Let us work through a set of 6 crystals of the ReO3 type. Their lattice parameter a, Young's modulus and bulk modulus were calculated with Quantum ESPRESSO 7.5 at the PBE level and are listed below.

```
crystal,a (Å),Young's modulus (GPa),bulk modulus (GPa)
BiF3,4.56,60.4,63
YF3,4.38,76.1,72
WSe3,4.94,80.0,77
ScF3,4.06,106.9,90
AlF3,3.65,187.3,122
WO3,3.82,323.9,234
```

You can check that ordering the rows by bulk modulus gives the very same sequence as ordering them by Young's modulus.